Computed defect formation energy and outward shift of the neighbours of selected point defects in crystals that contain palladium

Below are the defect formation energy and outward shift of the neighbours of 15 point defects in crystals that contain palladium, each obtained from a PBE calculation in VASP.

\begin{tabular}{lrrrr}
\hline
crystal & crystal structure & defect & defect formation energy (eV) & mean outward shift of neighbours (Å) \\
\hline
CuPdIr2B2 & Cc & Cu-on-B antisite (next to 1 Cu, 4 Ir and 2 Pd), cell of 24 atoms & 3.39 & 0.154 \\
PdRuSi4 & R-3m & Si-on-Ru antisite, cell of 24 atoms & 1.83 & 0.071 \\
Li2AlPd & F-43m & Li-on-Pd antisite, cell of 32 atoms & 1.78 & 0.059 \\
Al3Pd2 & P-3m1 & Al-on-Pd antisite, cell of 30 atoms & 0.05 & 0.050 \\
Ni3Pd & Cu3Au type & Pd-on-Ni antisite, cell of 32 atoms & 0.17 & 0.043 \\
PdSe2 & Pa-3 & Pd-on-Se antisite, cell of 24 atoms & 0.38 & 0.040 \\
Pd3Sn & Cu3Au type & Sn-on-Pd antisite, cell of 32 atoms & 2.86 & 0.026 \\
PdPt2 & CdI2 type & Pd-on-Pt antisite, cell of 27 atoms & -0.06 & -0.002 \\
LiPd2Sb & Heusler & Li vacancy, cell of 31 atoms & 1.45 & -0.007 \\
InPdSn & P3m1 & Sn-on-In antisite, cell of 27 atoms & -0.04 & -0.016 \\
LaPd5 & P6/mmm & La vacancy, cell of 35 atoms & 2.22 & -0.023 \\
HfPdSi & Pnma & Hf vacancy, cell of 23 atoms & 3.83 & -0.025 \\
PdPt & P4/mmm & Pd vacancy, cell of 31 atoms & 1.02 & -0.056 \\
NaPd3O4 & Pm-3n & Pd-on-Na antisite, cell of 32 atoms & 4.14 & -0.129 \\
PdO & P4\_2/mmc & O vacancy, cell of 31 atoms & 1.24 & -0.172 \\
\hline
\end{tabular}

The O vacancy in PdO sits at the bottom in outward shift of the neighbours with -0.172 Å. The Cu-on-B antisite in CuPdIr2B2 sits at the top with 0.154 Å. The defect formation energy and the outward shift of the neighbours show no consistent connection here. The defects considered are neutral, and atoms are exchanged with the pure elements.